### Effective electron mass and mean nearest-neighbour distance for a set of crystals that contain phosphorus

Given below are effective electron mass and mean nearest-neighbour distance of 12 crystals that contain phosphorus, as calculated with r2SCAN using the unnamed plane-wave code.

| crystal | electron mass (mₑ) | mean nearest-neighbour distance (Å) |
|---|---|---|
| Sr3P2O8 (R-3m) | 0.5 | 1.76 |
| Ag3PO4 (Pnma) | 0.4 | 1.83 |
| MgCdSi2P4 (I-4) | 0.4 | 2.33 |
| ZnGeP2 (P-4m2) | 0.2 | 2.34 |
| AlGa3As2P2 (P-1) | 0.2 | 2.36 |
| Al2GaP3 (P3m1) | 0.3 | 2.37 |
| Ga4In4AsP7 (Pm) | 0.1 | 2.42 |
| Al5Sb2P3 (R3m) | 0.4 | 2.44 |
| Ga2In4As3P3 (Cm) | 0.1 | 2.48 |
| Ga2In3As2P3 (Imm2) | 0.1 | 2.48 |
| Zn3In3AsP2Te3 (Cm) | 0.1 | 2.49 |
| Al3Ga2InSb4P2 (C2) | 0.1 | 2.55 |

A tendency is seen: as the effective electron mass rises, the mean nearest-neighbour distance mostly falls. Against this trend, the mean nearest-neighbour distance of Al5Sb2P3 (2.44 Å) is larger than that of ZnGeP2 (2.34 Å), even though the effective electron mass of Al5Sb2P3 (0.4 mₑ) is larger than that of ZnGeP2 (0.2 mₑ). The largest mean nearest-neighbour distance is found for Al3Ga2InSb4P2 (2.55 Å), the smallest for Sr3P2O8 (1.76 Å).